### Table of work function, surface energy, mean nearest-neighbour distance and density of states near the Fermi level for films with (111) faces

This table holds 8 films with (111) faces. Its columns give the work function, surface energy, mean nearest-neighbour distance and density of states near the Fermi level. All values came from r2SCAN calculations in GPAW.

| crystal | crystal structure | film | work function (eV) | surface energy (J/m²) | mean nearest-neighbour distance (Å) | DOS within 0.2 eV of the Fermi level (states/eV per atom) |
|---|---|---|---|---|---|---|
| CoSi2(111) | fluorite | 18.4 Å | 5.24 | 1.68 | 2.298 | 0.462 |
| Ge(111) | Pm-3m | 7.7 Å | 4.80 | 0.68 | 2.556 | 0.429 |
| Al2Au(111) | antifluorite | 10.4 Å | 4.21 | 1.22 | 2.571 | 0.483 |
| Rh(111) | fcc | 6.6 Å | 5.01 | 2.16 | 2.652 | 1.597 |
| Al(111) | fcc | 9.2 Å | 4.09 | 0.95 | 2.825 | 0.435 |
| Zr(111) | fcc | 10.3 Å | 4.31 | 1.64 | 3.083 | 1.639 |
| Sc(111) | fcc | 8.1 Å | 3.74 | 1.28 | 3.253 | 2.092 |
| Ba(111) | fcc | 7.1 Å | 2.28 | 0.31 | 4.401 | 2.067 |

The density of states near the Fermi level was highest for Sc(111) (2.092 states/eV per atom) and lowest for Ge(111) (0.429 states/eV per atom). A larger mean nearest-neighbour distance generally went with a higher density of states near the Fermi level. This was a tendency, not a strict rule. Compare Al(111) with Al2Au(111). The mean nearest-neighbour distance of Al(111) was 2.825 Å, that of Al2Au(111) was 2.571 Å. The density of states near the Fermi level came to 0.435 states/eV per atom and 0.483 states/eV per atom. So the density of states near the Fermi level of Al(111) was lower, against the tendency.